Listed here are 10 crystals that contain aluminium with their effective electron mass and band gap. The values were calculated with LDA, using SIESTA. All structures used here had first been relaxed with PBE+D3(BJ).

| crystal | electron mass (mₑ) | band gap (eV) |
|---|---|---|
| AlGaIn2Se3S (P3m1) | 0.110 | 0.5 |
| AlAuSe2 (Pmn2_1) | 0.255 | 0.3 |
| LiAlI4 (I4_1md) | 0.388 | 0.9 |
| ScAlTeSe2 (R3m) | 0.416 | 0.5 |
| AlAuCl4 (C2/m) | 0.491 | 1.5 |
| Al2InB3N6 (Amm2) | 0.504 | 1.9 |
| Al4Se3S (P3m1) | 0.525 | 1.1 |
| Al2AsPO8 (P222) | 0.692 | 3.3 |
| AlB4N5 (Fmm2) | 0.758 | 2.7 |
| Al2BiPO8 (P222) | 0.917 | 1.4 |

- No crystal in the table exceeds the band gap of Al2AsPO8, which is 3.3 eV, and none falls below that of AlAuSe2, which is 0.3 eV.
- Crystals with a larger effective electron mass tend to have a larger band gap as well, although the relation is not strict.
- Compared with AlAuCl4, Al4Se3S has the larger effective electron mass (0.525 mₑ against 0.491 mₑ) and yet the smaller band gap (1.1 eV against 1.5 eV).
- A mean band gap of 0.6 eV is found for the 4 crystals that contain selenium, and one of 1.9 eV for the remainder.